This brief covers 13 crystals of two elements. Their basal-plane phonon-limited resistivity at 300 K and density were calculated with r2SCAN, run in the unnamed code. Mean atomic masses are given for reference and follow from the formulae.

| crystal | structure | basal-plane phonon-limited resistivity at 300 K (μΩ cm) | mean atomic mass (u) | density (g/cm³) |
|---|---|---|---|---|
| Ti6O | P-31m | 91.9 | 43 | 4.72 |
| SiTe2 | CdI2 type | 70.2 | 94 | 5.31 |
| Ti3C2 | P-3m1 | 33.3 | 34 | 4.61 |
| Ti4Al3 | P6/mmm | 32.0 | 39 | 4.00 |
| Ti2O | CdI2 type | 27.7 | 37 | 5.11 |
| Ni3Sb | P6_3/mmc | 25.5 | 74 | 9.85 |
| CaSi2 | CdI2 type | 20.7 | 32 | 2.49 |
| Ta2Mo | I4/mmm | 11.1 | 153 | 14.82 |
| In2Ir | P4/mmm | 10.8 | 141 | 11.46 |
| NbIr3 | P6_3/mmc | 9.9 | 167 | 18.75 |
| TaB2 | I4_1/amd | 8.9 | 68 | 12.32 |
| Au5Pt3 | R-3m | 5.4 | 196 | 19.64 |
| InCu2 | P4/nmm | 5.2 | 81 | 8.64 |

Ti6O has the highest basal-plane phonon-limited resistivity at 300 K (91.9 μΩ cm), while InCu2 has the lowest basal-plane phonon-limited resistivity at 300 K (5.2 μΩ cm). Where the density is higher, the basal-plane phonon-limited resistivity at 300 K is mostly lower.

SiTe2 and CaSi2 run against this: SiTe2 has the higher density (5.31 g/cm³ against 2.49 g/cm³), yet its basal-plane phonon-limited resistivity at 300 K is higher, 70.2 μΩ cm against 20.7 μΩ cm. Averaged over the 4 crystals that contain titanium, the basal-plane phonon-limited resistivity at 300 K is 46.2 μΩ cm. The remaining crystals average 18.6 μΩ cm.